The change in volume per atom, density of states near the Fermi level and distance to the site's neighbours of point defects in crystals that contain tin from calculation

The table lists the change in volume per atom, density of states near the Fermi level and distance to the site's neighbours of 7 point defects in crystals that contain tin, calculated with LDA in SIESTA.

| crystal | crystal structure | defect | change in volume (%) | DOS within 0.4 eV of the Fermi level (states/eV per atom) | mean distance to neighbours (Å) |
|---|---|---|---|---|---|
| Mg6SnAs | Amm2 | 8.33% Ag | -2.943 | 0.347 | 3.0387 |
| CuPd2Sn | Pmmm | 12.5% Au | 1.615 | 0.447 | 2.8228 |
| Si5Ge4Sn | R3m | 25% Sb | 5.293 | 0.348 | 2.6125 |
| SiSn | R-3m | 7.14% Al | -1.749 | 0.232 | 2.5414 |
| Si3Sn | C2/m | 25% Ga | -3.271 | 0.115 | 2.4685 |
| SnO | P4/nmm | 6.25% In | -0.962 | 0.099 | 2.2919 |
| SnC | P3m1 | 8.33% N | 0.224 | 0.122 | 1.5309 |

Among these crystals, the density of states near the Fermi level was highest for CuPd2Sn with 12.5% Au, with 0.447 states/eV per atom, and lowest for SnO with 6.25% In, with 0.099 states/eV per atom. In general, a larger distance to the site's neighbours went together with a higher density of states near the Fermi level, although not in every case. Against this tendency, the distance to the site's neighbours of Mg6SnAs with 8.33% Ag (3.0387 Å) exceeded that of CuPd2Sn with 12.5% Au (2.8228 Å), while the density of states near the Fermi level of Mg6SnAs with 8.33% Ag, at 0.347 states/eV per atom, was lower than that of CuPd2Sn with 12.5% Au, at 0.447 states/eV per atom.